For 10 crystals of space group P6_3/mmc I computed density and volume per atom at the PBE level in VASP. The table gives the values.

```
crystal	density (g/cm³)	volume per atom (Å³)
ZnOs2	17.2	14.38
W3Cl	15.2	16.08
PrW2I2	9.6	26.46
ZnCu	7.8	13.76
ZnMoP	7.5	14.19
ZnGeN	6.3	13.35
BaC3	3.4	21.18
CaSe	3.1	32.39
AlC	2.6	12.25
CaMg2F	2.0	22.34
```

No clear connection between the volume per atom and the density shows up in these results. For every crystal the density follows from two numbers: the mean atomic mass in u and the volume per atom in Å³. Their quotient, multiplied by 1.6605, is the density in g/cm³. I find the largest volume per atom for CaSe (32.39 Å³) and the smallest for AlC (12.25 Å³). With volumes per atom of 14.38 Å³ and 14.19 Å³, ZnOs2 and ZnMoP are nearly alike in this respect, but not in density, which is 17.2 g/cm³ and 7.5 g/cm³.